**A survey of crystals of space group P-43m that contain carbon: computed volume per atom and density**

Gathered in the table are 11 crystals of space group P-43m that contain carbon, together with their volume per atom and density as calculated with SIESTA 5.4.2 using PBE. Only the mean atomic mass is independent of the calculations, being determined by the formula alone.

```
crystal  volume per atom (Å³)  density (g/cm³)  mean atomic mass (u)
Mo3SiC4                 12.43            6.079                  45.5
Zr3SnC4                 16.70            5.473                  55.1
WSi3C4                  11.61            5.651                  39.5
Sn7C                    31.39            5.575                 105.4
Ta4GeC3                 16.39           10.542                 104.1
SiSn3C4                 15.01            5.979                  54.0
W3SiC4                  12.52           10.404                  78.5
Ti4GeC3                 15.51            4.017                  37.5
Zr3SiC4                 15.04            4.827                  43.7
MoSi3C4                 11.56            4.100                  28.5
SiC7                     7.03            3.312                  14.0
```

At one end of the range of densities stands Ta4GeC3 with 10.542 g/cm³, at the other SiC7 with 3.312 g/cm³. The data suggest that the mean atomic mass is generally higher in crystals whose density is higher. One pair that goes against it is Mo3SiC4 and Sn7C. Although Mo3SiC4 has the higher density, 6.079 g/cm³ compared with 5.575 g/cm³, its mean atomic mass of 45.5 u is lower than the 105.4 u of Sn7C. The atoms of Sn7C are heavier on average than those of Mo3SiC4, yet Sn7C is the less dense crystal. The explanation lies in the volume per atom, which is 31.39 Å³ for Sn7C and only 12.43 Å³ for Mo3SiC4.